# Crystals of space group R-3m: calculated density and volume per atom

The table lists density and volume per atom for 13 crystals of space group R-3m, all calculated at the PBE level with VASP.

```
crystal   density (g/cm³)  volume per atom (Å³)
TiSn2Te4            4.920                 38.37
In2TeBr4            4.121                 38.96
Bi2Te3              7.264                 36.61
ZnCd3Te2            3.878                 46.94
Zr2TeSe             6.887                 23.45
Ti2Tl               8.318                 19.97
Hf3SnS8             5.301                 23.77
Ca2Cl               1.743                 36.72
LuAlAs2             6.954                 21.00
SrCaTe2             4.512                 35.23
BiTe                8.300                 33.67
MgCd2Te3            5.885                 29.72
LuY3O2              5.617                 23.34
```

Broadly, where the volume per atom is larger, the density is lower. Compare Bi2Te3 with Hf3SnS8. The volume per atom of Bi2Te3 is 36.61 Å³, that of Hf3SnS8 23.77 Å³, and yet the density of Bi2Te3 (7.264 g/cm³) is higher than that of Hf3SnS8 (5.301 g/cm³). Density is mean atomic mass over volume per atom. For Bi2Te3 the volume per atom is larger, but the mean atomic mass is 160.15 u against 75.89 u for Hf3SnS8. This heavier mass makes Bi2Te3 the denser crystal. Likewise for BiTe against LuY3O2: the volume per atom of BiTe is larger, 33.67 Å³ against 23.34 Å³, yet its density is higher, 8.300 g/cm³ against 5.617 g/cm³. Why BiTe is denser than LuY3O2 despite a larger volume per atom: heavier atoms. They weigh 168.29 u on average in BiTe and 78.95 u in LuY3O2. With density equal to mean atomic mass over volume per atom, this is the reason.